Unnamed-code calculations with HSEsol gave the minimum direct gaps of the 6 crystals that contain phosphorus set out in the table. These runs used structures relaxed previously with rVV10. The column of mean atomic mass comes from the chemical formula, not from the calculations.

```
crystal	mean atomic mass (u)	minimum direct gap (eV)
Al2B2PN3 (P-6m2)	18.6	0.7
BP (P6_3/mmc)	20.9	0.5
AlB2P3 (Amm2)	23.6	1.5
GaB3P2N2 (Pmm2)	24.0	2.1
FePS3 (C2/m)	36.6	2.8
NiPS3 (C2/m)	37.2	2.9
```

There is a general tendency in the table for a higher mean atomic mass to go with a larger minimum direct gap, although it does not hold for every pair. Compare BP and Al2B2PN3. Although BP has the higher mean atomic mass (20.9 u, with 18.6 u for Al2B2PN3), its minimum direct gap is smaller, at 0.5 eV against 0.7 eV. The largest minimum direct gap in the table belongs to NiPS3 (2.9 eV), and the smallest to BP (0.5 eV).